# Densities of states near the Fermi level of crystals of space group P-62m

The following table collects calculated densities of states near the Fermi level for 7 crystals of space group P-62m. We obtain them with PBEsol in CP2K. We use crystal structures that PBE relaxed beforehand. The mean atomic mass in the table follows from the formula rather than from the calculations.

<table>
<tr><th>crystal</th><th>mean atomic mass (u)</th><th>DOS within 0.2 eV of the Fermi level (states/eV per atom)</th></tr>
<tr><td>PdMoGe</td><td>91.7</td><td>0.861</td></tr>
<tr><td>TaPdGe</td><td>120.0</td><td>0.818</td></tr>
<tr><td>TiCoSi</td><td>45.0</td><td>0.754</td></tr>
<tr><td>PdWGe</td><td>121.0</td><td>0.694</td></tr>
<tr><td>TiPdGe</td><td>75.6</td><td>0.513</td></tr>
<tr><td>Lu3Ga5Ni</td><td>103.6</td><td>0.270</td></tr>
<tr><td>Pd6SiGe2</td><td>90.2</td><td>0.257</td></tr>
</table>

The density of states near the Fermi level ranges from 0.257 states/eV per atom for Pd6SiGe2 to 0.861 states/eV per atom for PdMoGe. In this table, the mean atomic mass and the density of states near the Fermi level show no clear relation. With 91.7 u and 90.2 u, PdMoGe and Pd6SiGe2 almost match in mean atomic mass, yet they reach a density of states near the Fermi level of 0.861 states/eV per atom and 0.257 states/eV per atom.